Here we turn to 6 point defects in crystals that contain copper. Their distance to the site's neighbours, change in volume per atom and substitution energy, as calculated with optPBE-vdW in VASP, are listed in the table that follows.

| crystal | crystal structure | defect | mean distance to neighbours (Å) | change in volume (%) | substitution energy (eV) |
|---|---|---|---|---|---|
| CuIrGeS4 | Imma | Si-doped, cell of 28 atoms | 2.3653 | -1.246 | -0.71 |
| CuAgHgGeTe4 | I-4 | In-doped, cell of 32 atoms | 2.8381 | 0.951 | -0.52 |
| Ga3CuAs2Te2 | P-4m2 | Bi-doped, cell of 32 atoms | 2.7161 | 2.145 | 0.89 |
| MgCu2SiS4 | Pmn2_1 | Sb-doped, cell of 32 atoms | 2.5542 | 3.596 | 2.36 |
| Mg2GaCuSe4 | I-42m | I-doped, cell of 40 atoms | 2.8920 | 2.530 | 1.08 |
| Cu2ZnSnSe4 | I-42m | Si-doped, cell of 32 atoms | 2.3767 | -2.219 | 0.13 |

The change in volume per atom is largest for Sb-doped MgCu2SiS4, where it reaches 3.596 %, and smallest for Si-doped Cu2ZnSnSe4, where it comes to -2.219 %. On the whole, crystals with a larger change in volume per atom also tend to have a higher substitution energy, although the trend is not without exceptions. Si-doped CuIrGeS4 is one case that doesn't fit. Its change in volume per atom of -1.246 % is larger than the -2.219 % of Si-doped Cu2ZnSnSe4. Its substitution energy of -0.71 eV is lower than the 0.13 eV of Si-doped Cu2ZnSnSe4. The energies listed are those of neutral defects, where atoms are exchanged with the pure elements.